# Films with (11-20) faces that contain nitrogen: work function and density of states near the Fermi level

The table lists the work function and density of states near the Fermi level of 6 films with (11-20) faces that contain nitrogen. All values were calculated with rev-vdW-DF2 in CP2K. Structural relaxation was done separately, with PBEsol.

```
crystal         crystal structure   film  work function (eV)  DOS within 0.2 eV of the Fermi level (states/eV per atom)
Re3N(11-20)                 P-6m2  8.4 Å                5.08                                                      0.645
Ti3AlN4(11-20)               P3m1  4.8 Å                3.58                                                      0.348
ZrHfCN(11-20)                 R3m  8.1 Å                3.47                                                      0.269
TaNbN(11-20)                 P3m1  4.6 Å                3.80                                                      0.775
HfTaCN(11-20)                 R3m  4.7 Å                4.16                                                      0.521
TaN(11-20)                WC type  7.3 Å                4.65                                                      0.534
```

In most cases, a higher density of states near the Fermi level goes with a larger work function. TaNbN(11-20) and TaN(11-20) go against this trend. The density of states near the Fermi level of TaNbN(11-20) is higher (0.775 states/eV per atom against 0.534 states/eV per atom). Yet its work function is smaller: 3.80 eV against 4.65 eV. The work function is largest for Re3N(11-20), at 5.08 eV, and smallest for ZrHfCN(11-20), at 3.47 eV.